How crystals of space group C2/m that contain oxygen compare in Poisson's ratio, Young's modulus, longitudinal speed of sound and transverse speed of sound

This table gathers 19 crystals of space group C2/m that contain oxygen and gives the Poisson's ratio, Young's modulus, longitudinal speed of sound and transverse speed of sound of each, as MACE-MPA-0 predicts them in MACE 0.3.16.

\begin{tabular}{lrrrr}
\hline
crystal & Poisson's ratio & Young's modulus (GPa) & longitudinal speed of sound (km/s) & transverse speed of sound (km/s) \\
\hline
Cs2NaCuO2 & 0.332 & 15 & 2.5 & 1.27 \\
Cs2CuAgO2 & 0.362 & 15 & 2.4 & 1.10 \\
Cs2CuAuO2 & 0.359 & 16 & 2.2 & 1.04 \\
TlCu7O4 & 0.448 & 23 & 3.5 & 1.09 \\
GaInAu2O4 & 0.345 & 104 & 4.1 & 2.02 \\
GaInAg2O4 & 0.337 & 110 & 4.9 & 2.44 \\
GaInCu2O4 & 0.344 & 118 & 5.5 & 2.70 \\
Ba4NbInO8 & 0.289 & 122 & 5.1 & 2.79 \\
Na3Y2ScO6 & 0.242 & 137 & 6.4 & 3.74 \\
Ba2RuSnO6 & 0.294 & 145 & 5.3 & 2.89 \\
Y2Si2O7 & 0.310 & 151 & 7.3 & 3.85 \\
Y2O3 & 0.311 & 163 & 6.5 & 3.42 \\
TiRu3O8 & 0.364 & 175 & 7.0 & 3.25 \\
Mg4HfSnO8 & 0.287 & 175 & 6.7 & 3.63 \\
Sc2Si2O7 & 0.302 & 186 & 8.8 & 4.67 \\
Sc3Ga4InO12 & 0.302 & 199 & 7.2 & 3.83 \\
LaLuSc2Al4O12 & 0.288 & 211 & 7.3 & 4.01 \\
IrRu3O8 & 0.352 & 212 & 6.6 & 3.16 \\
HfTi2NbO8 & 0.307 & 214 & 7.1 & 3.74 \\
\hline
\end{tabular}

Crystals with a higher Young's modulus mostly have a higher longitudinal speed of sound as well. Compare IrRu3O8 with Y2Si2O7. The Young's modulus is higher for IrRu3O8, 212 GPa against 151 GPa, and still the longitudinal speed of sound of IrRu3O8 is lower: 6.6 km/s against 7.3 km/s. Among the crystals, 3 contain caesium. Their mean Young's modulus is 15 GPa, against 153 GPa for all the others. The series GaInCu2O4 118 GPa, GaInAg2O4 110 GPa, GaInAu2O4 104 GPa changes a single element down its group, and the Young's modulus decreases throughout.